# Calculated change in volume per atom and gap between filled and empty levels of point defects in crystals that contain strontium

The table gives change in volume per atom and gap between filled and empty levels for 16 point defects in crystals that contain strontium, calculated with r2SCAN+D3(BJ)-ATM in the unnamed code.

<table>
<tr><th>crystal</th><th>crystal structure</th><th>defect</th><th>change in volume (%)</th><th>gap between filled and empty levels (eV)</th></tr>
<tr><td>Sr3V2O8</td><td>R-3m</td><td>S-doped, cell of 52 atoms</td><td>2.7</td><td>3.42</td></tr>
<tr><td>SrSiO3</td><td>cubic perovskite</td><td>Sn-doped, cell of 40 atoms</td><td>4.4</td><td>3.41</td></tr>
<tr><td>Sr2TaAlO6</td><td>Fm-3m</td><td>8.33% S</td><td>8.7</td><td>3.12</td></tr>
<tr><td>Sr3Ti2O7</td><td>I4/mmm</td><td>Zr-doped, cell of 48 atoms</td><td>2.0</td><td>2.37</td></tr>
<tr><td>Sr3Al2O6</td><td>I4/mmm</td><td>S-doped, cell of 44 atoms</td><td>3.7</td><td>2.02</td></tr>
<tr><td>SrCu2SiS4</td><td>I-42m</td><td>Ge-doped, cell of 32 atoms</td><td>0.8</td><td>1.35</td></tr>
<tr><td>SrMoO4</td><td>I4_1/a</td><td>Ti-doped, cell of 24 atoms</td><td>0.5</td><td>0.64</td></tr>
<tr><td>Sr2ZnBiP</td><td>P2_1/m</td><td>Sb-doped, cell of 30 atoms</td><td>-0.5</td><td>0.61</td></tr>
<tr><td>Sr3SiO</td><td>Imma</td><td>Ge-doped, cell of 40 atoms</td><td>0.1</td><td>0.41</td></tr>
<tr><td>SrB2C2</td><td>I4/mcm</td><td>Ga-doped, cell of 40 atoms</td><td>3.1</td><td>0.25</td></tr>
<tr><td>SrTiO3</td><td>cubic perovskite</td><td>Cl-doped, cell of 40 atoms</td><td>3.4</td><td>0.00</td></tr>
<tr><td>Sr2ZnMoO6</td><td>I4/m</td><td>Ta-doped, cell of 40 atoms</td><td>0.3</td><td>0.00</td></tr>
<tr><td>Sr3BPO3</td><td>P6_3/mmc</td><td>12.5% S</td><td>-0.1</td><td>0.00</td></tr>
<tr><td>SrHfO3</td><td>I4/mcm</td><td>Na-doped, cell of 30 atoms</td><td>-0.1</td><td>0.00</td></tr>
<tr><td>BaSrZr2O6</td><td>I-42m</td><td>Ta-doped, cell of 40 atoms</td><td>-0.7</td><td>0.00</td></tr>
<tr><td>SrBi2O6</td><td>P-31m</td><td>Ge-doped, cell of 27 atoms</td><td>-3.4</td><td>0.00</td></tr>
</table>

Crystals with a larger gap between filled and empty levels mostly have a larger change in volume per atom as well. Sb-doped Sr2ZnBiP goes against this. Its gap between filled and empty levels is larger than that of Cl-doped SrTiO3 (0.61 eV against 0.00 eV), yet its change in volume per atom is smaller (-0.5 % against 3.4 %).